Each row of the table below is one of 6 crystals that contain silicon. The columns give the formation energy and net spin moment per atom, which we calculated with r2SCAN in GPAW 26.7.0.

```
crystal,structure,formation energy (eV/atom),net moment per atom (μB)
Ti6VSiC4,P-6m2,-0.797,0.1
Hf6VSiC4,P-6m2,-0.803,0.1
TaIr2MoSi2,Pmn2_1,-0.718,0.2
Co3NiSi2,Pm,-0.372,0.4
Co3NiSiGe,Pm,-0.216,0.4
MnSi2,fluorite,-0.018,0.7
```

The formation energy and the net spin moment per atom tended to move together. Crystals whose formation energy was higher mostly had a net spin moment per atom that was larger.